Below you'll find the mean nearest-neighbour distance and surface energy of 9 films with (001) faces that contain nitrogen. Everything was calculated in UPET at the PET-OMAD-S level.

```
crystal	crystal structure	film	mean nearest-neighbour distance (Å)	surface energy (J/m²)
Sc4InN5(001)	I4/m	9.1 Å	2.19	1.18
Ca2PN3(001)	Cmce	11.2 Å	1.88	1.18
Ti3CN2(001)	I4/mmm	12.7 Å	2.08	1.26
TiN(001)	rock salt	14.9 Å	2.07	1.36
ScN(001)	rock salt	6.7 Å	2.18	1.37
Nb3N5(001)	Cmcm	5.2 Å	1.93	1.77
Nb2CN(001)	Pmmn	12.5 Å	2.15	2.01
ZrNF(001)	P2_1/c	5.3 Å	2.01	2.14
ZrTiN2(001)	Pmmn	12.4 Å	2.13	2.76
```

Between surface energy and mean nearest-neighbour distance there's no clear relation in this table. The range of mean nearest-neighbour distance runs from 1.88 Å for Ca2PN3(001) up to 2.19 Å for Sc4InN5(001).